## Crystals of space group P6_3/mmc that contain germanium, with computed densities of states near the Fermi level

For 12 crystals of space group P6_3/mmc that contain germanium, the densities of states near the Fermi level were calculated with PBEsol, using VASP 6.6.1, and the results are collected in the following table. The mean atomic mass is included for reference. It is fixed by the formula and does not come from the calculations.

| crystal | mean atomic mass (u) | DOS within 0.2 eV of the Fermi level (states/eV per atom) |
|---|---|---|
| Os3Ge | 161 | 1.1 |
| Au2Ge | 156 | 0.3 |
| La2Ge | 117 | 1.4 |
| CoIrGe | 108 | 0.7 |
| IrSiGe | 98 | 0.8 |
| TlGeN2 | 76 | 0.3 |
| VCoGe | 61 | 1.0 |
| SiGe2 | 58 | 0.4 |
| V3Ge | 56 | 1.5 |
| CoSiGe | 53 | 0.6 |
| Cr2AlGe | 51 | 1.2 |
| Mg2Ge | 40 | 0.3 |

For the crystals listed here, the mean atomic mass cannot be predicted from the density of states near the Fermi level in any clear way.